# Computed mean nearest-neighbour distance, bulk modulus and Young's modulus of crystals that contain arsenic

This table lists mean nearest-neighbour distance, bulk modulus and Young's modulus for 17 crystals that contain arsenic. All values were calculated with SevenNet-l3i5 in SevenNet. Not every crystal listed here is known to be synthesizable. Some are hypothetical.

| crystal | structure | mean nearest-neighbour distance (Å) | bulk modulus (GPa) | Young's modulus (GPa) |
|---|---|---|---|---|
| CoAs | NiAs type | 2.4099 | 163.44 | 154.6 |
| GaAs | zinc blende | 2.4911 | 60.50 | 75.5 |
| CdGeAs2 | Aem2 | 2.5036 | 48.28 | 42.4 |
| SrAl2GaAs | P3m1 | 2.7155 | 49.48 | 39.8 |
| TaAsO | C2/m | 2.1216 | 81.21 | 54.9 |
| Al5As3P2 | R3m | 2.4147 | 74.99 | 90.4 |
| Al2Ga2InAs5 | Cm | 2.5048 | 59.17 | 74.6 |
| AlGaIn4As4P2 | P1 | 2.4884 | 56.03 | 75.7 |
| Ga2AsP | I-42d | 2.4088 | 66.90 | 88.6 |
| GaBAsN | P3m1 | 1.7738 | 88.50 | 101.3 |
| Cr6As5P | R32 | 2.4316 | 93.60 | 127.3 |
| AlGa2InSb3As | Cm | 2.6198 | 41.59 | 47.4 |
| AlGa2As3 | Imm2 | 2.4869 | 61.48 | 75.8 |
| Ga4Bi3As | Amm2 | 2.6438 | 33.81 | 34.9 |
| AlGa4InAs6 | P3m1 | 2.5129 | 55.20 | 70.8 |
| Al2Ga2InAs5 | Imm2 | 2.5042 | 59.18 | 75.2 |
| Zn2SiGeAs4 | Ama2 | 2.4049 | 57.95 | 54.3 |

The mean nearest-neighbour distance ranges from 1.7738 Å for GaBAsN to 2.7155 Å for SrAl2GaAs. Where the mean nearest-neighbour distance is larger, the bulk modulus is usually lower.

Compare Cr6As5P with Zn2SiGeAs4. The mean nearest-neighbour distance of Cr6As5P, 2.4316 Å, is larger than the 2.4049 Å of Zn2SiGeAs4. The bulk modulus of Cr6As5P, 93.60 GPa, is higher than the 57.95 GPa of Zn2SiGeAs4. This goes against the tendency. CoAs and TaAsO likewise break the pattern. The mean nearest-neighbour distance is larger for CoAs (2.4099 Å) than for TaAsO (2.1216 Å). The bulk modulus of CoAs (163.44 GPa) is still higher than that of TaAsO (81.21 GPa). CoAs and Ga2AsP share almost the same mean nearest-neighbour distance: 2.4099 Å against 2.4088 Å. Their bulk modulus differs clearly: 163.44 GPa against 66.90 GPa.